## Table: bulk modulus and Poisson's ratio of crystals of space group Amm2

This table holds bulk modulus and Poisson's ratio of 10 crystals of space group Amm2, each computed with SevenNet-l3i5 using SevenNet 0.13.0.

| crystal | bulk modulus (GPa) | Poisson's ratio |
|---|---|---|
| Hf2Co4Si3Ge | 183 | 0.365 |
| Sr2HfTiO6 | 136 | 0.267 |
| KSn2BiO6 | 114 | 0.255 |
| ZrTa3Si8 | 168 | 0.343 |
| V3Rh5 | 224 | 0.417 |
| K2TaBiO6 | 88 | 0.199 |
| MnFeNi9Pt | 201 | 0.335 |
| Ni4CuAuSn2 | 139 | 0.400 |
| Cr3Rh5 | 230 | 0.376 |
| Zn2Cd2Te2SeS | 46 | 0.339 |

The Poisson's ratio ranges from 0.199 for K2TaBiO6 to 0.417 for V3Rh5. Where the Poisson's ratio is higher, the bulk modulus is higher in most cases. Not every pair follows this. For Ni4CuAuSn2 the Poisson's ratio is 0.400, for MnFeNi9Pt it is 0.335, yet the bulk modulus of Ni4CuAuSn2, at 139 GPa, is lower than the 201 GPa of MnFeNi9Pt. MnFeNi9Pt (Poisson's ratio 0.335, bulk modulus 201 GPa) and Zn2Cd2Te2SeS (Poisson's ratio 0.339, bulk modulus 46 GPa) match in Poisson's ratio but not in bulk modulus.